The table lists the distance to the site's neighbours and maximum gap near the Fermi level of 10 point defects in crystals that contain molybdenum. All values were calculated with PBEsol in the unnamed code.

<table>
<tr><th>crystal</th><th>crystal structure</th><th>defect</th><th>mean distance to neighbours (Å)</th><th>max. gap near the Fermi level (eV)</th></tr>
<tr><td>WMoTe4</td><td>–</td><td>Bi-doped, sheet, cell of 36 atoms</td><td>2.86</td><td>1.029</td></tr>
<tr><td>MoBi6O12</td><td>R-3</td><td>4.17% S</td><td>2.58</td><td>1.613</td></tr>
<tr><td>MoS2</td><td>–</td><td>As-doped, sheet, cell of 36 atoms</td><td>2.56</td><td>1.731</td></tr>
<tr><td>MoSe2</td><td>–</td><td>7.14% P, sheet</td><td>2.37</td><td>1.309</td></tr>
<tr><td>CsLiMoO4</td><td>F-43m</td><td>Pb-doped, cell of 28 atoms</td><td>2.31</td><td>3.688</td></tr>
<tr><td>CaMoO4</td><td>I4_1/a</td><td>Se-doped, cell of 24 atoms</td><td>2.29</td><td>1.901</td></tr>
<tr><td>WMoO4</td><td>–</td><td>Nb-doped, sheet, cell of 36 atoms</td><td>2.07</td><td>0.894</td></tr>
<tr><td>ZnMoO4</td><td>P2/c</td><td>Ga-doped, cell of 24 atoms</td><td>2.01</td><td>2.191</td></tr>
<tr><td>WMoO6</td><td>P4mm</td><td>Ta-doped, cell of 32 atoms</td><td>1.93</td><td>0.473</td></tr>
<tr><td>Na2MoO4</td><td>spinel</td><td>V-doped, cell of 56 atoms</td><td>1.72</td><td>4.075</td></tr>
</table>

Compare the distance to the site's neighbours with the maximum gap near the Fermi level. No clear pattern appears. Split the table into two groups. The 7 crystals that contain oxygen have a mean distance to the site's neighbours of 2.13 Å. The rest have a mean of 2.60 Å. Pb-doped CsLiMoO4 and Se-doped CaMoO4 have nearly the same distance to the site's neighbours: 2.31 Å and 2.29 Å. Their maximum gaps near the Fermi level differ clearly: 3.688 eV and 1.901 eV.